### Table of minimum direct gap and ionisation energy for films with (110) faces

The table below holds minimum direct gap and ionisation energy for 9 films with (110) faces. All values were calculated with PBE+D3(BJ) using Quantum ESPRESSO. Structures relaxed beforehand with PBEsol.

| crystal | crystal structure | film | minimum direct gap (eV) | ionisation energy (eV) |
|---|---|---|---|---|
| CsI(110) | rock salt | 10.8 Å | 3.6 | 5.17 |
| SrCaSbI(110) | P4/mmm | 13.2 Å | 0.4 | 3.52 |
| CdTe(110) | zinc blende | 11.4 Å | 1.4 | 5.18 |
| BaS(110) | rock salt | 20.2 Å | 1.7 | 3.82 |
| RbCl(110) | CsCl type | 13.7 Å | 4.3 | 5.47 |
| RbH(110) | rock salt | 12.6 Å | 2.6 | 3.16 |
| CdSe(110) | zinc blende | 6.4 Å | 1.5 | 5.56 |
| GaN(110) | zinc blende | 11.1 Å | 1.6 | 5.75 |
| BAs(110) | zinc blende | 6.8 Å | 1.6 | 5.24 |

RbCl(110) has the largest minimum direct gap in the table, 4.3 eV. SrCaSbI(110) has the smallest, 0.4 eV. Checked minimum direct gap against ionisation energy: no clear connection in these data.